Computed density, volume per atom and minimum direct gap of crystals that contain magnesium

The following data cover 9 crystals that contain magnesium. For each, the table gives the density, volume per atom and minimum direct gap, calculated with LDA in VASP.

```
crystal       structure  density (g/cm³)  volume per atom (Å³)  minimum direct gap (eV)
MgHfAl2O6           R32              6.4                  9.11                      3.9
MgCdO2           P4/mmm              6.2                 11.23                      2.3
Mg2HfTiO6         Fm-3m              5.2                 11.77                      1.2
MgCd2Se3             Cc              5.0                 26.65                      1.1
Mg3H4Se5          P-3m1              3.8                 17.41                      2.4
MgTiO3             C2/m              3.6                 11.11                      3.9
Mg3SeS2           P-3m1              3.4                 17.80                      2.9
LiMgAs     half-Heusler              3.1                 18.83                      1.8
Mg3TeS2            P3m1              2.9                 25.09                      1.2
```

Of the crystals listed, MgCd2Se3 has the largest volume per atom, at 26.65 Å³, and MgHfAl2O6 has the smallest volume per atom, at 9.11 Å³. Broadly, the minimum direct gap moves against the volume per atom: a larger volume per atom mostly goes with a smaller minimum direct gap. Compare Mg3SeS2 with MgCdO2: the volume per atom of Mg3SeS2 is larger (17.80 Å³ against 11.23 Å³), while its minimum direct gap is larger (2.9 eV against 2.3 eV). This runs against the tendency. A mean volume per atom of 10.80 Å³ is found for the 4 crystals that contain oxygen, against 21.16 Å³ for all other crystals in the table. MgCdO2 and MgTiO3 have nearly the same volume per atom (11.23 Å³ and 11.11 Å³), but clearly different minimum direct gaps: 2.3 eV and 3.9 eV.